### Results for point defects in crystals that contain tin: maximum gap near the Fermi level, distance to the site's neighbours and change in volume per atom

All values in the table come from r2SCAN calculations in the unnamed plane-wave code, and they cover the maximum gap near the Fermi level, distance to the site's neighbours and change in volume per atom of 8 point defects in crystals that contain tin.

| crystal | crystal structure | defect | max. gap near the Fermi level (eV) | mean distance to neighbours (Å) | change in volume (%) |
|---|---|---|---|---|---|
| Sr2SnO4 | Cmce | Ge-doped, cell of 28 atoms | 3.563 | 1.924 | −3.279 |
| Ca2SnO4 | Pbam | Sb-doped, cell of 28 atoms | 2.854 | 2.132 | 1.086 |
| Al4SnO8 | C2/m | N-doped, cell of 39 atoms | 2.654 | 2.007 | 0.702 |
| SnSiO4 | Cmmm | 6.25% N | 2.066 | 2.057 | 0.938 |
| SnO2 | Pbcn | Br-doped, cell of 24 atoms | 1.028 | 2.517 | 8.434 |
| Zn3Al2SnO8 | Cm | Pb-doped, cell of 28 atoms | 0.977 | 2.191 | 6.778 |
| ZnSnP2 | I-42d | 5% Br | 0.698 | 2.826 | 1.902 |
| GeSn4Te5 | I4 | Au-doped, cell of 40 atoms | 0.325 | 2.980 | −1.635 |

Of all the crystals here, Au-doped GeSn4Te5 has the largest distance to the site's neighbours (2.980 Å) and Ge-doped Sr2SnO4 the smallest (1.924 Å). Broadly speaking, a crystal with a larger distance to the site's neighbours has a smaller maximum gap near the Fermi level, but the pattern is not strict. Sb-doped Ca2SnO4 doesn't follow this. Its distance to the site's neighbours is larger than that of N-doped Al4SnO8 (2.132 Å against 2.007 Å), yet its maximum gap near the Fermi level, 2.854 eV, is larger than the 2.654 eV of N-doped Al4SnO8.